## Table of minimum direct gap and effective electron mass for crystals of space group I4/mmm

The minimum direct gap and effective electron mass given here for 9 crystals of space group I4/mmm came from r2SCAN calculations run in VASP 6.6.1. Relaxed structures were taken from prior PBE calculations.

```
crystal   minimum direct gap (eV)  electron mass (mₑ)
Li5Br4Cl                     5.94               0.379
Na5Br4Cl                     4.95               0.351
Mg4ZnO5                      4.13               0.367
SiPb2O4                      2.56               0.340
Sr3Ti2O7                     2.56               0.650
CsAgO                        1.79               0.485
RbAgO                        1.77               0.579
NaAgO                        1.69               0.570
Sc3In2N5                     1.00               0.350
```

The effective electron mass and the minimum direct gap showed no clear relation in this table. The 6 crystals that contain oxygen averaged 0.498 mₑ in effective electron mass, while all other crystals averaged 0.360 mₑ. The effective electron mass was largest for Sr3Ti2O7 and smallest for SiPb2O4, with values of 0.650 mₑ and 0.340 mₑ.